Band gaps of crystals that contain antimony

Using VASP 6.6.1, I obtained the band gaps of 7 crystals that contain antimony at the DD-PBE0 level. These calculated values are listed in the table. The structures used here had been relaxed with r2SCAN in advance. Unlike the other columns, the mean atomic mass is not a result of the calculations but is fixed by the formula.

```json
[
  {"crystal": "Ga2SbP", "structure": "P-4m2", "band gap (eV)": 0.6, "mean atomic mass (u)": 73.05},
  {"crystal": "Al2Ga2SbP3", "structure": "Amm2", "band gap (eV)": 0.8, "mean atomic mass (u)": 51.01},
  {"crystal": "Al2GaSb3", "structure": "I-4m2", "band gap (eV)": 1.0, "mean atomic mass (u)": 81.49},
  {"crystal": "Al4GaSb5", "structure": "I-4", "band gap (eV)": 1.5, "mean atomic mass (u)": 78.65},
  {"crystal": "Al2Ga2SbAs3", "structure": "Amm2", "band gap (eV)": 0.6, "mean atomic mass (u)": 67.49},
  {"crystal": "GaSb", "structure": "zinc blende", "band gap (eV)": 0.3, "mean atomic mass (u)": 95.74},
  {"crystal": "GaAlSb2", "structure": "Pmn2_1", "band gap (eV)": 0.9, "mean atomic mass (u)": 85.06}
]
```

In this set, the band gap is largest for Al4GaSb5 and smallest for GaSb, at 1.5 eV and 0.3 eV respectively. In this table I find no clear relation between the mean atomic mass and the band gap.